### Values of transverse speed of sound and Poisson's ratio for crystals that contain tantalum

This table gives calculated transverse speed of sound and Poisson's ratio for 8 crystals that contain tantalum. The calculations used PW91 and were run in SIESTA.

| crystal | structure | transverse speed of sound (km/s) | Poisson's ratio |
|---|---|---|---|
| TaNbBi2 | Imm2 | 1.884 | 0.3313 |
| Ta2Cu | P4/mmm | 1.981 | 0.3669 |
| TaInO2 | P-6m2 | 2.400 | 0.2772 |
| Li2TaNbO6 | R3 | 2.821 | 0.2824 |
| TaIr3 | Cu3Au type | 3.098 | 0.2443 |
| TaRu3 | Cu3Au type | 3.106 | 0.3029 |
| TaCo3 | Cu3Au type | 3.292 | 0.2748 |
| TaNbP2 | Imm2 | 3.576 | 0.2619 |

Values of the Poisson's ratio extend from 0.3669 in the case of Ta2Cu to 0.2443 in the case of TaIr3. In most cases, a crystal with a higher transverse speed of sound than another has the lower Poisson's ratio of the two. Compared with TaInO2, TaRu3 has a higher transverse speed of sound (3.106 km/s versus 2.400 km/s) but a higher Poisson's ratio (0.3029 versus 0.2772), contrary to the general pattern. In the case of TaCo3 and TaIr3, too, the expected relation does not hold. The transverse speed of sound of TaCo3 is higher (3.292 km/s versus 3.098 km/s for TaIr3), but the Poisson's ratio of TaCo3 is higher (0.2748 versus 0.2443). A similar transverse speed of sound, 3.098 km/s for TaIr3 and 3.106 km/s for TaRu3, does not imply a similar Poisson's ratio here, since the values are 0.2443 and 0.3029.